Survey of minimum direct gaps across crystals that contain sulfur

The minimum direct gaps tabulated here were calculated for 14 crystals that contain sulfur. The calculations used HSE06@PBE and were run in GPAW 26.7.0. Each structure had already been relaxed with PBEsol, and these calculations were performed on the resulting geometries. Mean atomic masses are included for reference. They are fixed by the composition and do not come from the calculations.

```
crystal     structure  mean atomic mass (u)  minimum direct gap (eV)
Zn4Te2SeS          Pm                 78.47                      1.2
Cd6Te2SeS3       Pmm2                 92.07                      1.3
MgHg2PbS4        P3m1                 95.12                      1.3
Au3SbS3           R3c                115.55                      1.6
In4TeSeS2          Pm                 91.25                      1.8
ZrHfS4          P-4m2                 66.33                      1.9
InTlS2       P6_3/mmc                 95.83                      1.9
Zn2Pb2SeS3       P3m1                 90.04                      2.0
MgHgS2          P-4m2                 72.25                      2.1
SrWS4          I4_1/a                 66.62                      2.1
Zn2CdSeS2        Imm2                 64.38                      2.3
Sr2SeSO2           Cc                 53.04                      2.3
LiGaS2          P-3m1                 35.20                      3.0
Rb2GeS3          C2/m                 56.62                      3.4
```

On balance, a larger minimum direct gap goes with a lower mean atomic mass in this set. InTlS2 and Zn4Te2SeS illustrate an exception: the minimum direct gap of InTlS2 (1.9 eV) is larger than that of Zn4Te2SeS (1.2 eV), but the mean atomic mass of InTlS2 (95.83 u) is higher than that of Zn4Te2SeS (78.47 u).